### Mean nearest-neighbour distance and formation energy across crystals that contain nitrogen, as calculated

For 8 crystals that contain nitrogen, the mean nearest-neighbour distance and formation energy were calculated with LDA in CP2K, and the table gathers the results. No calculation is behind the mean atomic mass. The formula of each crystal determines it.

| crystal | structure | mean nearest-neighbour distance (Å) | formation energy (eV/atom) | mean atomic mass (u) |
|---|---|---|---|---|
| In5AsP3N | R3m | 2.4215 | -0.094 | 76 |
| AlIn3Sb3N | R3m | 2.3121 | -0.032 | 94 |
| KNaZrN2 | P-4m2 | 2.3018 | -0.700 | 36 |
| Al7As2P3N2 | Cm | 2.1541 | -0.713 | 33 |
| ZnS3N | C2/m | 1.8557 | -0.089 | 35 |
| Si3Ge3N8 | R-3m | 1.8238 | -0.840 | 30 |
| Si3Ge2SnN8 | C2 | 1.7576 | -0.799 | 33 |
| Al3InB2N6 | P1 | 1.6689 | -1.218 | 25 |

In most rows, mean atomic mass and mean nearest-neighbour distance move together: a higher mean atomic mass usually comes with a larger mean nearest-neighbour distance. The rule does not hold for every pair. AlIn3Sb3N has a higher mean atomic mass than In5AsP3N (94 u against 76 u), yet a smaller mean nearest-neighbour distance (2.3121 Å against 2.4215 Å). Al3InB2N6 has the smallest mean nearest-neighbour distance in the set, 1.6689 Å, while that of In5AsP3N is the largest, at 2.4215 Å. Calculations of this kind do not show whether all of these crystals can be made. Some of them exist only on paper.